Results for mean nearest-neighbour distance, density and density of states near the Fermi level of crystals of space group P4mm

The mean nearest-neighbour distance, density and density of states near the Fermi level of 13 crystals of space group P4mm have been calculated with vdW-DF-cx, using SIESTA. The results are collected in the following table. Unlike the other columns, the mean atomic mass follows directly from the formula.

\begin{tabular}{lrrrr}
\hline
crystal & mean nearest-neighbour distance (Å) & mean atomic mass (u) & density (g/cm³) & DOS within 0.2 eV of the Fermi level (states/eV per atom) \\
\hline
In2BiSb & 3.078 & 140 & 7.9 & 0.27 \\
ZnSnTe2 & 2.864 & 110 & 6.1 & 0.43 \\
Ni3Ag3Sn2 & 2.667 & 92 & 9.8 & 0.61 \\
ZnSnSe2 & 2.667 & 86 & 5.7 & 0.27 \\
Cu4Te3Se & 2.568 & 89 & 7.0 & 0.57 \\
ZnSnS2 & 2.534 & 62 & 4.7 & 0.18 \\
Cr4Te3Se & 2.531 & 84 & 6.6 & 0.80 \\
Fe4Te3Se & 2.514 & 86 & 7.1 & 0.67 \\
Mn4Te3Se & 2.507 & 85 & 6.9 & 0.80 \\
Ta4CBr & 2.493 & 136 & 13.4 & 0.75 \\
BaCaNb2O6 & 2.161 & 46 & 5.7 & 0.24 \\
CuSn3O4 & 2.151 & 60 & 6.1 & 0.22 \\
CuSnO2 & 2.052 & 54 & 6.2 & 0.46 \\
\hline
\end{tabular}

A tendency is seen for the density of states near the Fermi level to rise with the density: a higher density mostly goes with a higher density of states near the Fermi level. One exception is given by In2BiSb, whose density (7.9 g/cm³) is higher than that of Cr4Te3Se (6.6 g/cm³) while its density of states near the Fermi level (0.27 states/eV per atom) is lower than that of Cr4Te3Se (0.80 states/eV per atom).

Among the crystals, 5 contain tellurium. Their mean density of states near the Fermi level is 0.65 states/eV per atom, against 0.38 states/eV per atom for the remainder. The density of states near the Fermi level is seen to rise at every step of the series ZnSnS2 0.18 states/eV per atom, ZnSnSe2 0.27 states/eV per atom, ZnSnTe2 0.43 states/eV per atom, in which a single element is replaced by the next one down its group.